Calculated mean nearest-neighbour distance, maximum zone-centre phonon frequency without LO shift, formation energy and minimum optical phonon frequency of crystals of space group I4_1md

Every value in the table below is a calculated one: UPET was used with PET-OMat-S to obtain the mean nearest-neighbour distance, maximum zone-centre phonon frequency without LO shift, formation energy and minimum optical phonon frequency of 14 crystals of space group I4_1md.

```json
[
  {"crystal": "VMnN", "mean nearest-neighbour distance (Å)": 1.9407, "max. phonon at Γ, no LO shift (cm⁻¹)": 644, "formation energy (eV/atom)": -0.574, "min. optical phonon at Γ (cm⁻¹)": 135.32},
  {"crystal": "TiSiN", "mean nearest-neighbour distance (Å)": 1.9641, "max. phonon at Γ, no LO shift (cm⁻¹)": 635, "formation energy (eV/atom)": -0.503, "min. optical phonon at Γ (cm⁻¹)": -250.92},
  {"crystal": "TiMoN", "mean nearest-neighbour distance (Å)": 2.0364, "max. phonon at Γ, no LO shift (cm⁻¹)": 612, "formation energy (eV/atom)": -0.857, "min. optical phonon at Γ (cm⁻¹)": 121.84},
  {"crystal": "TiWN", "mean nearest-neighbour distance (Å)": 2.0442, "max. phonon at Γ, no LO shift (cm⁻¹)": 628, "formation energy (eV/atom)": -0.755, "min. optical phonon at Γ (cm⁻¹)": 108.55},
  {"crystal": "TiNbCN", "mean nearest-neighbour distance (Å)": 2.1458, "max. phonon at Γ, no LO shift (cm⁻¹)": 637, "formation energy (eV/atom)": -1.070, "min. optical phonon at Γ (cm⁻¹)": 164.08},
  {"crystal": "NbN", "mean nearest-neighbour distance (Å)": 2.2382, "max. phonon at Γ, no LO shift (cm⁻¹)": 556, "formation energy (eV/atom)": -1.090, "min. optical phonon at Γ (cm⁻¹)": 201.69},
  {"crystal": "ZrNbCN", "mean nearest-neighbour distance (Å)": 2.2432, "max. phonon at Γ, no LO shift (cm⁻¹)": 603, "formation energy (eV/atom)": -1.093, "min. optical phonon at Γ (cm⁻¹)": 132.16},
  {"crystal": "TiMoSi", "mean nearest-neighbour distance (Å)": 2.4530, "max. phonon at Γ, no LO shift (cm⁻¹)": 394, "formation energy (eV/atom)": 0.171, "min. optical phonon at Γ (cm⁻¹)": -148.43},
  {"crystal": "NbP", "mean nearest-neighbour distance (Å)": 2.5483, "max. phonon at Γ, no LO shift (cm⁻¹)": 365, "formation energy (eV/atom)": -0.984, "min. optical phonon at Γ (cm⁻¹)": 177.80},
  {"crystal": "TaAs", "mean nearest-neighbour distance (Å)": 2.6219, "max. phonon at Γ, no LO shift (cm⁻¹)": 254, "formation energy (eV/atom)": -0.525, "min. optical phonon at Γ (cm⁻¹)": 122.08},
  {"crystal": "NbAs", "mean nearest-neighbour distance (Å)": 2.6357, "max. phonon at Γ, no LO shift (cm⁻¹)": 269, "formation energy (eV/atom)": -0.660, "min. optical phonon at Γ (cm⁻¹)": 144.42},
  {"crystal": "CeAlSn", "mean nearest-neighbour distance (Å)": 2.8606, "max. phonon at Γ, no LO shift (cm⁻¹)": 330, "formation energy (eV/atom)": -0.436, "min. optical phonon at Γ (cm⁻¹)": -42.56},
  {"crystal": "LaInAs", "mean nearest-neighbour distance (Å)": 2.9364, "max. phonon at Γ, no LO shift (cm⁻¹)": 172, "formation energy (eV/atom)": -0.731, "min. optical phonon at Γ (cm⁻¹)": 40.50},
  {"crystal": "LaAlPb", "mean nearest-neighbour distance (Å)": 2.9487, "max. phonon at Γ, no LO shift (cm⁻¹)": 288, "formation energy (eV/atom)": -0.390, "min. optical phonon at Γ (cm⁻¹)": -68.92}
]
```

At one end of the range is TiMoSi, whose formation energy is highest in the table at 0.171 eV/atom, and at the other end is ZrNbCN, whose formation energy is lowest, at -1.093 eV/atom. Crystals with a higher formation energy tend to have a lower minimum optical phonon frequency, although the trend is not strict.

VMnN and TiMoN are an example that does not fit. Although the formation energy of VMnN is higher (-0.574 eV/atom, versus -0.857 eV/atom for TiMoN), its minimum optical phonon frequency is higher (135.32 cm⁻¹, versus 121.84 cm⁻¹). NbP and ZrNbCN likewise do not follow this pattern. With -0.984 eV/atom, NbP has a higher formation energy than ZrNbCN, which has -1.093 eV/atom, but the minimum optical phonon frequency of NbP (177.80 cm⁻¹) is higher than that of ZrNbCN (132.16 cm⁻¹). It helps to split the table in two. Of the crystals, 5 contain niobium, and their mean formation energy is -0.979 eV/atom, whereas the other crystals have a mean of -0.511 eV/atom. The series NbN -1.090 eV/atom, NbP -0.984 eV/atom, NbAs -0.660 eV/atom shows a group trend: as the element that changes moves down its group, the formation energy grows step by step. When reading the phonon table, keep in mind that negative frequencies are really imaginary ones, listed with a minus sign. Their presence tells us that the structure, as given here, is not stable.